The following 12 crystals that contain titanium were calculated with PET-MAD-S 1.6 in UPET 0.3.1. The table gives their elastic constant C44, bulk modulus and density. The mean atomic mass is not a calculated result but follows directly from the formula.

| crystal | C44 (GPa) | mean atomic mass (u) | bulk modulus (GPa) | density (g/cm³) |
|---|---|---|---|---|
| Ti2MoSi2C5 (R3m) | 69 | 30.79 | 190.77 | 4.279 |
| TiNbPtRu (P4mm) | 72 | 109.23 | 187.87 | 11.621 |
| TiTaAlRh (P4mm) | 83 | 89.68 | 161.87 | 9.575 |
| Ti3V2CN4 (R3m) | 189 | 31.35 | 267.51 | 5.619 |
| TiTa2Nb2Ru5 (P4/mmm) | 66 | 110.09 | 180.12 | 11.713 |
| Zr2HfTi2N5 (I4/mmm) | 104 | 52.67 | 224.56 | 7.845 |
| TiNbAlC (P-6m2) | 139 | 44.94 | 155.83 | 5.288 |
| ZrTi2MoN4 (R3m) | 177 | 42.37 | 243.61 | 6.843 |
| CaTiO3 (cubic perovskite) | 104 | 27.19 | 188.04 | 3.954 |
| Ti4MoC5 (R-3m) | 185 | 34.75 | 249.63 | 5.639 |
| Ti3InN4 (Pm-3m) | 138 | 39.31 | 257.90 | 6.300 |
| TiTaGe2 (P4mm) | 23 | 93.52 | 127.96 | 9.354 |

The elastic constant C44 ranges from 23 GPa for TiTaGe2 to 189 GPa for Ti3V2CN4. The bulk modulus mostly increases along with the elastic constant C44, with some exceptions. Compare TiNbAlC and Ti2MoSi2C5: the elastic constant C44 is 139 GPa for TiNbAlC and 69 GPa for Ti2MoSi2C5, so TiNbAlC has the higher elastic constant C44. Its bulk modulus is nevertheless lower, at 155.83 GPa against 190.77 GPa. Averaged over the 3 crystals that contain tantalum, the elastic constant C44 is 57 GPa. For the rest of the table the mean is 131 GPa.